Table of change in volume per atom, distance to the site's neighbours and gap between filled and empty levels for aluminium-doped crystals that contain nitrogen

Each row gives the change in volume per atom, distance to the site's neighbours and gap between filled and empty levels of one of 7 aluminium-doped crystals that contain nitrogen, as calculated with r2SCAN in VASP 6.6.1.

```
crystal,crystal structure,defect,change in volume (%),mean distance to neighbours (Å),gap between filled and empty levels (eV)
Si2Ge3SnN8,Pm,"Al-doped, cell of 28 atoms",0.598,1.822,0.0
Sc3InN4,P2/c,"Al-doped, cell of 32 atoms",-2.121,2.194,1.3
Si5GeN8,Cc,"Al-doped, cell of 28 atoms",1.705,1.829,0.0
In6As5N,P31m,"Al-doped, cell of 36 atoms",-1.538,1.894,0.0
Sc4InN5,I4/m,"Al-doped, cell of 40 atoms",-1.743,2.176,1.2
Sc2InN3,I4/mmm,"Al-doped, cell of 30 atoms",-1.571,2.173,1.1
Ga5In3N8,P3m1,"Al-doped, cell of 48 atoms",-0.370,1.931,0.6
```

Where the gap between filled and empty levels is larger, the distance to the site's neighbours is mostly larger too. Averaged over the 3 crystals that contain scandium, the gap between filled and empty levels is 1.2 eV. For the remaining crystals it is 0.1 eV.